The calculations used LDA in CP2K and cover 15 crystals that contain iodine. For each, the table gives the band gap and volume per atom.

```
crystal	band gap (eV)	volume per atom (Å³)
MgI2 (CdI2 type)	3.235	32.65
LaYI6 (R3)	2.547	41.76
YI3 (R-3)	2.450	39.13
ScI3 (P-31m)	1.812	35.44
CdSnI2Br2 (C2/m)	1.627	33.47
Ca6AsP2I3 (C2/m)	1.404	28.12
Ca2AsI (R-3m)	1.368	28.92
ZrIN (Pmmn)	1.103	23.23
K2SI3Br3 (R3m)	0.201	32.02
AlI (C2/m)	0.000	29.98
Bi4AsIO4 (C2/m)	0.000	19.36
Ti2As3P2I3 (Cm)	0.000	23.93
CoNiSbI (P3m1)	0.000	21.33
IN2O (R-3m)	0.000	14.98
MgCuPI (R3m)	0.000	21.88
```

The volume per atom mostly increases with the band gap, so a larger band gap usually means a larger volume per atom. ZrIN and AlI run against this tendency. ZrIN has the larger band gap of the two (1.103 eV against 0.000 eV), yet its volume per atom is smaller (23.23 Å³ against 29.98 Å³).

With LDA, calculated volumes usually fall slightly below measured ones. The densities are correspondingly slightly too high.